## Table of density of states near the Fermi level, density, volume per atom and formation energy for crystals of space group P6/mmm

The table lists the density of states near the Fermi level, density, volume per atom and formation energy of 7 crystals of space group P6/mmm. All values were calculated with PBE+rVV10L in VASP 6.6.1.

```
crystal   DOS within 0.2 eV of the Fermi level (states/eV per atom)  density (g/cm³)  volume per atom (Å³)  formation energy (eV/atom)
SrGa2                                                         0.466            4.857                25.879                     -0.5043
NbSi2                                                         0.513            5.545                14.881                     -0.1046
LaZn3Si2                                                      0.459            5.932                18.253                     -0.1931
YGa2                                                          0.418            6.066                20.835                     -0.6824
LaGa2                                                         0.535            6.476                23.790                     -0.7170
LaRu3Si2                                                      0.935            8.253                16.710                     -0.6287
LaIr3Si2                                                      0.319           12.609                16.939                     -0.9314
```

The formation energy and the density tend to move in opposite directions. A higher formation energy mostly goes with a lower density. NbSi2 is an exception. Its formation energy is higher than that of SrGa2 (-0.1046 eV/atom against -0.5043 eV/atom). But its density is higher: 5.545 g/cm³ against 4.857 g/cm³. The density ranges from 4.857 g/cm³ for SrGa2 to 12.609 g/cm³ for LaIr3Si2. Split the table into the 4 crystals that contain lanthanum and the rest. The mean density is 8.318 g/cm³ for the first group and 5.489 g/cm³ for the second.